The surface energy, mean nearest-neighbour distance and density of states near the Fermi level of films with (010) faces that contain nitrogen

None of the numbers below were measured. The surface energy, mean nearest-neighbour distance and density of states near the Fermi level of these 7 films with (010) faces that contain nitrogen were calculated with PBEsol in Quantum ESPRESSO 7.5.

```
crystal,crystal structure,film,surface energy (J/m²),mean nearest-neighbour distance (Å),DOS within 0.2 eV of the Fermi level (states/eV per atom)
YSc5N6(010),Cmmm,13.6 Å,1.481,2.206,0.02
Zr2VCN2(010),Imm2,9.0 Å,1.375,2.116,0.38
Ti3CN2(010),C2/c,9.0 Å,3.570,2.045,0.45
ZrTi3N4(010),C2/m,7.6 Å,2.946,2.022,0.51
Zr3HfNbN5(010),Imm2,4.5 Å,1.613,2.189,0.53
HfTiN2(010),C2/m,4.6 Å,3.085,2.106,0.62
Ta2NbCN2(010),Amm2,4.6 Å,3.636,2.008,1.11
```

- Of all the crystals here, Ta2NbCN2(010) has the highest density of states near the Fermi level (1.11 states/eV per atom) and YSc5N6(010) the lowest (0.02 states/eV per atom).
- Here density of states near the Fermi level and surface energy go hand in hand. Where the density of states near the Fermi level is higher, the surface energy is usually higher too.
- Compare Zr3HfNbN5(010) with Ti3CN2(010). Zr3HfNbN5(010) has a higher density of states near the Fermi level, 0.53 states/eV per atom against 0.45 states/eV per atom, and still its surface energy, at 1.613 J/m², is lower than that of Ti3CN2(010), at 3.570 J/m².